The table lists the volume per atom, maximum atomic spin moment and degree of spin polarisation near the Fermi level of 9 crystals of space group R-3m, as calculated with PBEsol in VASP. The mean atomic mass follows from the composition and is therefore not a calculated result.

```
crystal,mean atomic mass (u),volume per atom (Å³),max. spin moment of an atom (μB),degree of spin polarisation (%)
GdYSb2,122.42,29.0,6.787,0.9
Fe3Pt,90.65,12.6,2.716,52.7
InFe6Si,59.75,11.8,2.415,33.0
Al2Fe3Mo3,63.67,13.0,1.948,8.1
Co3Pd2,77.93,12.3,1.874,68.0
CoNiCu4,61.97,13.2,1.427,55.2
Al2Ru5,79.90,13.6,1.067,4.2
Ni2PdPt,104.72,12.9,0.797,71.6
Mg3Cu2O5,28.00,9.3,0.601,99.9
```

As a rule, crystals whose degree of spin polarisation near the Fermi level is higher have a smaller volume per atom. One departure is seen for Ni2PdPt, whose degree of spin polarisation near the Fermi level of 71.6 % is higher than the 33.0 % of InFe6Si, while its volume per atom of 12.9 Å³ is larger than the 11.8 Å³ of InFe6Si. With 99.9 %, the degree of spin polarisation near the Fermi level of Mg3Cu2O5 is the highest in the table. That of GdYSb2, 0.9 %, is the lowest.